# Calculated values of minimum direct gaps for crystals that contain selenium

Using GPAW, we computed the minimum direct gaps of 10 crystals that contain selenium at the PBEsol+D3(BJ) level. The results are listed in the table. The geometries underlying these results were relaxed with r2SCAN in a preceding step. The mean atomic mass is determined by the composition and is therefore not an outcome of the calculations.

| crystal | mean atomic mass (u) | minimum direct gap (eV) |
|---|---|---|
| Ga2SeS2 (Imm2) | 56.51 | 0.66 |
| Cd6SeS5 (P3m1) | 76.14 | 0.62 |
| GeSe2 (C222_1) | 76.86 | 1.18 |
| Zn2CdSe3 (Cmc2_1) | 80.01 | 0.91 |
| RbSe3Br (R3m) | 80.46 | 1.09 |
| Ga2CdSe4 (I-4) | 81.11 | 1.38 |
| SnSe2 (C222_1) | 92.22 | 0.90 |
| In2Se3 (P6_1) | 93.31 | 1.03 |
| Bi2SeO2 (I4/mmm) | 105.79 | 1.34 |
| ZnPb3SeS3 (Pm) | 107.77 | 1.51 |

For the majority of entries, a crystal whose minimum direct gap is larger than that of another also has a higher mean atomic mass. For GeSe2 and SnSe2 the trend is reversed: GeSe2 has the larger minimum direct gap of the two (1.18 eV against 0.90 eV), while its mean atomic mass is lower (76.86 u against 92.22 u).

A similar inversion also appears for Ga2CdSe4 relative to In2Se3: its minimum direct gap is larger (1.38 eV against 1.03 eV), while its mean atomic mass of 81.11 u is lower than the value of 93.31 u obtained for In2Se3. Values of the minimum direct gap span the interval between 0.62 eV, found for Cd6SeS5, and 1.51 eV, found for ZnPb3SeS3.